Calculated Fermi velocities of crystals of space group I4_1/amd

Below are 6 crystals of space group I4_1/amd. Their Fermi velocities come from calculations with r2SCAN in VASP. Before these calculations, the structures had been relaxed with a different method, PBE. The column with the mean atomic mass needs no calculation. The formula is enough to find it.

| crystal | mean atomic mass (u) | mean Fermi velocity (×10⁵ m/s) |
|---|---|---|
| Sn | 118.71 | 13.1 |
| AlSb | 74.37 | 10.9 |
| AlAg | 67.43 | 10.6 |
| NbAl | 59.94 | 4.7 |
| TiAl | 37.42 | 3.3 |
| NiCu | 61.12 | 2.0 |

The Fermi velocity is highest for Sn, at 13.1 ×10⁵ m/s. It is lowest for NiCu, at 2.0 ×10⁵ m/s. There is a trend in the table. Crystals with a higher Fermi velocity tend to have a higher mean atomic mass. NbAl does not fit the trend when compared with NiCu. It has the higher Fermi velocity of the two (4.7 ×10⁵ m/s and 2.0 ×10⁵ m/s). However, its mean atomic mass is lower (59.94 u and 61.12 u).